Below: minimum direct gaps for 8 crystals that contain sulfur, as calculated with B3LYP in the unnamed plane-wave code. The calculations started from structures already relaxed with PBEsol. Mean atomic masses were taken from the formulas, not from the calculations.

```
crystal,minimum direct gap (eV),mean atomic mass (u)
HgPb3Te3S (Pmm2),1.358,154.6
Cd3HgTe3S (Pmm2),1.192,119.1
CdHg4S5 (I-4m2),0.882,107.5
ZnHg4S5 (I-4m2),1.022,102.8
Zn3HgTe3S (Pmm2),1.742,101.4
ZnS (P6_3mc),3.805,48.7
Ag2SO4 (Fddd),3.506,44.5
ScNbS4 (I-4),3.354,44.4
```

The minimum direct gap ranged from 0.882 eV for CdHg4S5 up to 3.805 eV for ZnS. In most cases, a crystal with a larger minimum direct gap showed a lower mean atomic mass. One case ran the other way: HgPb3Te3S, with the larger minimum direct gap (1.358 eV against 0.882 eV for CdHg4S5), had a mean atomic mass of 154.6 u, higher than the 107.5 u of CdHg4S5. ZnS and ScNbS4 also went against the trend. ZnS had the larger minimum direct gap of the two (3.805 eV against 3.354 eV), but its mean atomic mass was higher, at 48.7 u against 44.4 u for ScNbS4. For the 5 crystals that contain mercury, the mean minimum direct gap came to 1.239 eV. For the remaining crystals it came to 3.555 eV.